Listed here are electron affinity, ionisation energy and minimum direct gap for 13 films that contain arsenic. The values were obtained from calculations with PBE in GPAW 26.7.0. The crystal structures had been relaxed beforehand with PBEsol.

```
crystal            crystal structure    film  electron affinity (eV)  ionisation energy (eV)  minimum direct gap (eV)
BAsO4(100)                       I-4   4.5 Å                    3.60                    6.43                     2.92
Ga2InAs2P(100)                 I-4m2   4.0 Å                    3.77                    4.97                     1.20
GaIn2AsP2(11-20)                P3m1   8.2 Å                    3.90                    5.13                     1.29
Ga2InAs3(110)                 Cmc2_1  12.0 Å                    3.96                    4.96                     0.99
Ga3Sb2As(100)                  I-4m2   4.2 Å                    4.01                    4.79                     0.78
B2SbAs(11-20)                    R3m   3.5 Å                    4.09                    5.11                     1.41
AlInAsP(010)                      Pm  18.4 Å                    4.10                    5.09                     1.33
Al2Ga4Sb3As3(010)                 Cm  18.8 Å                    4.17                    4.50                     0.33
Cd2AsCl(11-20)                  P3m1   8.9 Å                    4.41                    5.14                     0.74
Al2SbAs(11-20)                   R3m  10.5 Å                    4.49                    4.97                     0.96
GaInAsP(010)                      Cm   6.1 Å                    4.61                    5.05                     0.67
CdSnAs2(110)                   I-42d   6.5 Å                    4.66                    4.93                     0.59
BAs(110)                 zinc blende  10.1 Å                    4.75                    5.13                     1.57
```

BAsO4(100) shows the largest minimum direct gap of the table and Al2Ga4Sb3As3(010) the smallest. Where the ionisation energy is higher, the minimum direct gap is usually larger too. An exception is seen for Cd2AsCl(11-20) and Ga2InAs2P(100): Cd2AsCl(11-20) has the higher ionisation energy of the two (5.14 eV against 4.97 eV), yet its minimum direct gap is smaller (0.74 eV against 1.20 eV). A mean minimum direct gap of 1.97 eV is found for the 3 crystals that contain boron. For the others, the mean is 0.89 eV.